Calculations with G0W0@PBEsol in VASP gave the band gaps of 18 crystals that contain boron. These values are collected in the table. All structures had first been relaxed with PBE. Mean atomic mass depends only on the formula. It is not a result of the calculations.

```
crystal           band gap (eV)  mean atomic mass (u)
NaBF4 (Cmcm)               12.6                    18
AlB5N6 (R3)                 6.8                    14
BN (wurtzite)               6.7                    12
AlBN2 (P3m1)                5.4                    16
Al3BN4 (P-43m)              4.7                    18
AlB2N3 (Imm2)               4.5                    15
AlGa2B3N6 (P3m1)            4.1                    24
MgB2C2 (P-3m1)              2.7                    14
Al2InBN4 (P3m1)             2.1                    29
BAs (wurtzite)              1.7                    43
InBN2 (P-4m2)               1.4                    38
AlBP2 (P-4m2)               1.4                    25
InB3N4 (P-6m2)              1.3                    25
B2PN (P3m1)                 1.2                    17
B2SbAs (P3m1)               1.1                    55
GaB2As3 (Imm2)              1.1                    53
B6AsP2N3 (P31m)             1.0                    20
InBN2 (P3m1)                0.8                    38
```

- For NaBF4, the band gap is 12.6 eV. No other crystal here reaches that. At the other end stands InBN2 (P3m1), with 0.8 eV.
- In most pairs of crystals, the one with the larger band gap has the lower mean atomic mass.
- Check BAs and B6AsP2N3 for yourself. BAs has the larger band gap (1.7 eV, against 1.0 eV for B6AsP2N3), yet its mean atomic mass (43 u) is higher than that of B6AsP2N3 (20 u).
- 4 crystals in the table contain arsenic. Their mean band gap is 1.2 eV. The others average 4.0 eV.